Volume per atom, band gap and formation energy in a set of crystals that contain indium

The table below lists the volume per atom, band gap and formation energy of 7 crystals that contain indium, all of which were calculated with r2SCAN+D3(BJ)+SOC in the unnamed code.

```
crystal             volume per atom (Å³)  band gap (eV)  formation energy (eV/atom)
InPt3 (Cu3Au type)                  15.9           0.00                     −0.4074
Cs2InAgF6 (Fm-3m)                   18.3           2.68                     −2.6590
AlInCu2SeS3 (P1)                    20.2           1.09                     −0.7913
Cs2InAgCl6 (Fm-3m)                  28.5           1.56                     −1.7381
In4TeSeS2 (P3m1)                    29.4           0.32                     −0.6264
Cs2InAgBr6 (Fm-3m)                  33.2           0.70                     −1.5432
Cs2InAgI6 (Fm-3m)                   41.4           0.00                     −1.2515
```

There is a tendency in the table for a higher formation energy to go together with a smaller band gap, even if not every crystal fits it. In4TeSeS2 does not follow this trend, however: its formation energy is higher than that of Cs2InAgI6 (−0.6264 eV/atom against −1.2515 eV/atom), yet its band gap, 0.32 eV, is larger than the 0.00 eV of Cs2InAgI6.